Computed formation energy, density and mean nearest-neighbour distance across crystals of space group Amm2 that contain antimony

Here are 7 crystals of space group Amm2 that contain antimony, with their formation energy, density and mean nearest-neighbour distance as calculated with rVV10 using the unnamed plane-wave code.

| crystal | formation energy (eV/atom) | density (g/cm³) | mean nearest-neighbour distance (Å) |
|---|---|---|---|
| AlB2Sb3 | 0.76 | 4.302 | 2.23 |
| AlBSb2 | 0.66 | 4.647 | 2.41 |
| GaB2Sb2P | 0.64 | 4.308 | 2.10 |
| B3SbP4 | 0.57 | 2.973 | 1.98 |
| B2SbN | 0.57 | 3.720 | 1.74 |
| BSbN2 | 0.29 | 4.787 | 1.67 |
| B3SbN4 | −0.10 | 3.211 | 1.52 |

Looking at mean nearest-neighbour distance alone, AlBSb2 leads with 2.41 Å, and B3SbN4 trails with 1.52 Å. By and large, the higher the formation energy, the larger the mean nearest-neighbour distance. The tendency has exceptions, among them AlB2Sb3 and AlBSb2. Although the formation energy of AlB2Sb3 is higher, at 0.76 eV/atom against 0.66 eV/atom, its mean nearest-neighbour distance is smaller: 2.23 Å against 2.41 Å.